This table holds calculated band gap and electronic permittivity for 6 crystals that contain zirconium. The calculations used PBEsol as implemented in the unnamed code. Structures: relaxed with PBE before these calculations. The mean atomic mass is not a calculated result. It follows from the formula.

| crystal | band gap (eV) | mean atomic mass (u) | electronic relative permittivity |
|---|---|---|---|
| ZrSiO4 (I4_1/amd) | 4.5 | 31 | 4.22 |
| ZrHfTi2O8 (P-4m2) | 2.3 | 41 | 6.81 |
| Zr2HfTiO8 (Pmm2) | 2.3 | 45 | 6.17 |
| Zr3HfO8 (P-4m2) | 4.1 | 48 | 5.46 |
| ZrTiPb2O6 (I4mm) | 2.3 | 65 | 6.53 |
| PbZrO3 (P4mm) | 2.1 | 69 | 6.14 |

PbZrO3 sits at the bottom in band gap with 2.1 eV. ZrSiO4 sits at the top with 4.5 eV. In most cases, the mean atomic mass is lower where the band gap is larger.

Zr3HfO8 has a larger band gap than ZrHfTi2O8 (4.1 eV against 2.3 eV). Its mean atomic mass is nevertheless higher: 48 u against 41 u. The 3 crystals that contain titanium have a mean band gap of 2.3 eV, the others one of 3.6 eV.